# Table of density and volume per atom for crystals that contain indium

The density and volume per atom given below were computed for 8 crystals that contain indium at the MACE-MPA-0 level, with MACE used for all runs.

| crystal | structure | density (g/cm³) | volume per atom (Å³) |
|---|---|---|---|
| AlGa2InSb4 | P3m1 | 5.10 | 31.29 |
| In2TeS | R-3m | 5.95 | 27.15 |
| MgIn4HgS8 | F-43m | 4.76 | 23.45 |
| InCd2N | Cmcm | 7.29 | 20.13 |
| InAg3 | Cu3Au type | 9.58 | 18.99 |
| Sc2InBN4 | Cm | 4.50 | 12.53 |
| Zn4GaInO7 | P6_3/mmc | 5.77 | 12.35 |
| Sc2GaInN4 | P2/m | 6.03 | 11.37 |

When volume per atom is compared with density, no clear pattern is found for these crystals. Density is the mean atomic mass divided by the volume per atom. With the mass in u and the volume in Å³, the quotient is multiplied by 1.6605 to obtain g/cm³.